A survey of mean nearest-neighbour distance, density and minimum direct gap in crystals that contain gold

Calculations with HSE06 in the unnamed plane-wave code supplied the mean nearest-neighbour distance, density and minimum direct gap for the 12 crystals that contain gold listed here. No calculation was needed for the mean atomic mass, which is fixed by the composition of each crystal.

```
crystal,structure,mean nearest-neighbour distance (Å),density (g/cm³),mean atomic mass (u),minimum direct gap (eV)
CdAgAuSiS4,I-4,2.294,5.4,71.70,1.729
AlAuS2,I-42d,2.329,5.7,72.02,1.903
AlInAu2O4,R-3m,2.047,9.7,74.97,3.009
InAu2BS4,I-4,2.152,6.8,80.98,1.309
GaAuS2,I-42d,2.352,6.5,82.70,1.000
In2AgAuS4,I-4,2.498,5.6,82.84,0.908
GaInAu2S4,I-4,2.378,6.5,88.34,0.676
ZnAu2SiSe2S2,C2,2.290,6.5,88.68,1.686
InAuS2,I-42d,2.493,6.5,93.98,0.382
AlCd2AuSe4,I-42m,2.497,6.0,95.58,1.200
AuSbTe,C2/c,2.713,8.7,148.78,0.864
Au3N,ReO3 type,2.140,12.8,151.23,1.754
```

Broadly speaking, mean nearest-neighbour distance and minimum direct gap move in opposite directions in this table. One departure from the rule concerns AlAuS2 and InAu2BS4. Although AlAuS2 has the larger mean nearest-neighbour distance (2.329 Å, compared with 2.152 Å), its minimum direct gap of 1.903 eV is larger than the 1.309 eV of InAu2BS4. In2AgAuS4 and GaInAu2S4 form another exception: In2AgAuS4 has the larger mean nearest-neighbour distance (2.498 Å against 2.378 Å), yet its minimum direct gap of 0.908 eV is larger than the 0.676 eV of GaInAu2S4.